Table of volume per atom, net spin moment per atom and band gap on the k-point mesh for crystals of space group C2/m

We have now calculated the volume per atom, net spin moment per atom and band gap on the k-point mesh for 16 crystals of space group C2/m, using PBE+U in VASP 6.6.1, and the results are collected in the table. Gaps under 0.1 eV are given as zero. We did not calculate the mean atomic mass. It is simply worked out from the formula. As a caveat, this kind of calculation does not show which of these crystals can be made, and some exist only on paper.

| crystal | mean atomic mass (u) | volume per atom (Å³) | net moment per atom (μB) | gap on the k-point mesh (eV) |
|---|---|---|---|---|
| Li7Cr5O12 | 20.9 | 9.00 | 0.54 | 0.92 |
| RbLi7Co2O6 | 21.7 | 11.67 | 0.00 | 2.36 |
| Ca2FeP2O8 | 25.1 | 13.55 | 0.00 | 4.34 |
| Na2Ti8CrO19 | 26.2 | 11.88 | 0.07 | 0.00 |
| LiMn2CoO6 | 27.2 | 10.39 | 0.00 | 1.69 |
| RbV4O10 | 29.9 | 14.53 | 0.07 | 0.00 |
| LaV4Cu3O12 | 36.3 | 10.48 | 0.05 | 0.00 |
| K2Nb4Fe2O13 | 36.6 | 14.75 | 0.38 | 1.38 |
| V7TlO12 | 37.6 | 10.99 | 0.60 | 0.47 |
| Cr7BiO12 | 38.2 | 10.61 | 1.05 | 0.50 |
| Sr5Cr3Ni2O14 | 39.0 | 13.33 | 0.17 | 0.81 |
| Sr5V4MoO15 | 39.1 | 12.40 | 0.24 | 0.54 |
| NaHf2FeF11 | 43.0 | 14.74 | 0.27 | 4.43 |
| Ba2Mn3Pd7O14 | 54.2 | 13.97 | 0.19 | 0.00 |
| Gd2Fe17B2 | 61.2 | 12.90 | 1.05 | 0.00 |
| KTl2NiF6 | 62.1 | 18.40 | 0.30 | 1.72 |

With a band gap on the k-point mesh of 1.69 eV for LiMn2CoO6 and 1.72 eV for KTl2NiF6, the two are close, yet the volume per atom is 10.39 Å³ for LiMn2CoO6 and 18.40 Å³ for KTl2NiF6. As far as this table goes, the band gap on the k-point mesh and the volume per atom look unrelated. If we take only the 4 crystals that contain iron, their mean band gap on the k-point mesh is 2.54 eV, while the rest of the table averages 0.75 eV.